**Ionisation energy, electron affinity and band gap in a set of films that contain phosphorus**

For 7 films that contain phosphorus, the ionisation energy, electron affinity and band gap given below were calculated with r2SCAN+SOC using the unnamed code. Each crystal structure had been relaxed with PBEsol beforehand.

| crystal | crystal structure | film | ionisation energy (eV) | electron affinity (eV) | band gap (eV) |
|---|---|---|---|---|---|
| ThAgPO(100) | – | 8 Å, Th at the surface | 3.3 | 3.1 | 0.18 |
| TaPC2(11-20) | R3m | 6.1 Å | 4.1 | 3.8 | 0.23 |
| InBP2(11-20) | R3m | 5.4 Å | 4.3 | 4.0 | 0.26 |
| ThZrAg2P2O2(100) | – | 8 Å, Zr at the surface | 4.0 | 3.6 | 0.32 |
| ThHfAg2P2O2(100) | – | 8 Å, Hf at the surface | 4.1 | 3.6 | 0.44 |
| Ga3Bi2P(100) | Imm2 | 8.5 Å | 4.4 | 3.8 | 0.62 |
| GaP(110) | – | 10 Å, P at the surface | 5.6 | 4.4 | 1.19 |

A higher ionisation energy tends to go with a larger band gap in this table. For TaPC2(11-20) and ThZrAg2P2O2(100), the ionisation energy is 4.1 eV and 4.0 eV, and the band gap is 0.23 eV and 0.32 eV. Here the crystal with the higher ionisation energy has the smaller band gap, against the tendency. GaP(110) has the largest band gap in the table, 1.19 eV, and ThAgPO(100) the smallest, 0.18 eV.